This table gives the density of states near the Fermi level and substitution energy of 8 magnesium-doped crystals that contain silicon. Every value was computed with r2SCAN using VASP.

| crystal | crystal structure | defect | DOS within 0.4 eV of the Fermi level (states/eV per atom) | substitution energy (eV) |
|---|---|---|---|---|
| TiSi | Cmmm | Mg-doped, cell of 32 atoms | 0.549 | 1.6 |
| Si7Ge | R-3m | Mg-doped, cell of 32 atoms | 0.460 | 0.0 |
| Sc4Ir7Si6 | Im-3m | Mg-doped, cell of 34 atoms | 0.386 | 1.8 |
| HfTi2TaSi8 | Pm | Mg-doped, cell of 24 atoms | 0.285 | 2.5 |
| HfTiSi3Ge | Cm | Mg-doped, cell of 24 atoms | 0.224 | 2.6 |
| WSi2 | I4/mmm | Mg-doped, cell of 48 atoms | 0.184 | 3.3 |
| Si3C | R3m | Mg-doped, cell of 28 atoms | 0.133 | −1.4 |
| Si5Sn3 | P3m1 | Mg-doped, cell of 32 atoms | 0.120 | 1.1 |

Mg-doped WSi2 has the highest substitution energy in the table, at 3.3 eV, and Mg-doped Si3C the lowest, at −1.4 eV. Here, substitution energy and density of states near the Fermi level show no consistent connection.

Neutral defects only, with energies for atoms exchanged with the pure elements.